Maximum gap near the Fermi level and maximum atomic spin moment of point defects in crystals that contain silicon

Below are maximum gap near the Fermi level and maximum atomic spin moment of 15 point defects in crystals that contain silicon. All values were calculated in SIESTA with LDA. The structures used here were relaxed with PBE in advance.

```json
[
  {"crystal": "Si2PbN4", "crystal structure": "I-42d", "defect": "Al-doped, cell of 28 atoms", "max. gap near the Fermi level (eV)": 1.029, "max. spin moment of an atom (μB)": 0.071},
  {"crystal": "SiGe5N8", "crystal structure": "I-4", "defect": "10% Ga", "max. gap near the Fermi level (eV)": 1.872, "max. spin moment of an atom (μB)": 0.083},
  {"crystal": "Mg2SiO4", "crystal structure": "spinel", "defect": "Al-doped, cell of 56 atoms", "max. gap near the Fermi level (eV)": 4.562, "max. spin moment of an atom (μB)": 0.084},
  {"crystal": "ZnSiN2", "crystal structure": "P3m1", "defect": "Sb-doped, +1.2% biaxial strain in the (0001) plane, cell of 36 atoms", "max. gap near the Fermi level (eV)": 0.827, "max. spin moment of an atom (μB)": 0.193},
  {"crystal": "Si2N2O", "crystal structure": "Cmc2_1", "defect": "F-doped, cell of 30 atoms", "max. gap near the Fermi level (eV)": 3.818, "max. spin moment of an atom (μB)": 0.208},
  {"crystal": "Si2GeN4", "crystal structure": "Cc", "defect": "Si vacancy (site 1 of 2), cell of 27 atoms", "max. gap near the Fermi level (eV)": 2.278, "max. spin moment of an atom (μB)": 0.639},
  {"crystal": "WSiO4", "crystal structure": "I-4m2", "defect": "Al-doped, cell of 24 atoms", "max. gap near the Fermi level (eV)": 2.338, "max. spin moment of an atom (μB)": 0.699},
  {"crystal": "SnSiO4", "crystal structure": "Cmmm", "defect": "12.5% N, +3% biaxial strain in the (010) plane", "max. gap near the Fermi level (eV)": 0.307, "max. spin moment of an atom (μB)": 0.732},
  {"crystal": "Si3Ge3N8", "crystal structure": "Pm", "defect": "Ge vacancy (site 1 of 3), cell of 27 atoms", "max. gap near the Fermi level (eV)": 2.279, "max. spin moment of an atom (μB)": 0.747},
  {"crystal": "Si4GeSnN8", "crystal structure": "Pm", "defect": "Si vacancy (site 4 of 4), cell of 27 atoms", "max. gap near the Fermi level (eV)": 1.704, "max. spin moment of an atom (μB)": 0.809},
  {"crystal": "HfSiO4", "crystal structure": "I4_1/amd", "defect": "Si vacancy, cell of 35 atoms", "max. gap near the Fermi level (eV)": 4.162, "max. spin moment of an atom (μB)": 0.830},
  {"crystal": "SiO2", "crystal structure": "Imma", "defect": "Si vacancy, cell of 35 atoms", "max. gap near the Fermi level (eV)": 4.932, "max. spin moment of an atom (μB)": 0.851},
  {"crystal": "SiGeO4", "crystal structure": "P2_1", "defect": "Si vacancy, cell of 23 atoms", "max. gap near the Fermi level (eV)": 2.056, "max. spin moment of an atom (μB)": 0.903},
  {"crystal": "Si3N4", "crystal structure": "P31c", "defect": "V-doped, cell of 28 atoms", "max. gap near the Fermi level (eV)": 1.604, "max. spin moment of an atom (μB)": 0.921},
  {"crystal": "CrSiTe3", "crystal structure": "–", "defect": "Cr-on-Si antisite, sheet, cell of 30 atoms", "max. gap near the Fermi level (eV)": 0.226, "max. spin moment of an atom (μB)": 3.079}
]
```

The maximum atomic spin moment is largest for the Cr-on-Si antisite in CrSiTe3 (3.079 μB) and smallest for Al-doped Si2PbN4 (0.071 μB). Across the table, maximum atomic spin moment and maximum gap near the Fermi level vary without a clear relation. Although SiGe5N8 with 10% Ga and Al-doped Mg2SiO4 have almost equal maximum atomic spin moment (0.083 μB, 0.084 μB), the maximum gap near the Fermi level is 1.872 eV for SiGe5N8 with 10% Ga and 4.562 eV for Al-doped Mg2SiO4.